For 10 crystals that contain cobalt, revPBE calculations in SIESTA yield the mean nearest-neighbour distance and net spin moment per atom shown in the table. The formula alone sets the mean atomic mass, so this column is not a calculated result.

```
crystal            mean atomic mass (u)  mean nearest-neighbour distance (Å)  net moment per atom (μB)
TiCo2Mo (Heusler)                  65.4                                2.613                       0.9
Co3Ir (P-6m2)                      92.3                                2.528                       1.4
CoNiSi (P6_3/mmc)                  48.6                                2.334                       0.1
Co3Rh (P-6m2)                      69.9                                2.521                       1.5
CoNiPBr (P3m1)                     57.1                                2.273                       0.5
HfAl2Co3 (P6/mmm)                  68.2                                2.472                       0.2
Co9Rh2Ir (P-62m)                   77.4                                2.523                       1.4
Co9RhIr2 (P-62m)                   84.8                                2.525                       1.4
BaCo2AsPO8 (R3)                    37.6                                1.823                       0.5
BaCo2SbAsO8 (R3)                   44.6                                1.975                       0.5
```

A larger net spin moment per atom usually goes with a higher mean atomic mass in this set. The trend fails for Co3Rh against Co3Ir: Co3Rh leads in net spin moment per atom (1.5 μB against 1.4 μB), but its mean atomic mass is lower (69.9 u against 92.3 u). The net spin moment per atom ranges from 0.1 μB for CoNiSi up to 1.5 μB for Co3Rh. Crystals that contain rhodium, 3 in all, average 1.4 μB in net spin moment per atom, against 0.6 μB for the remainder.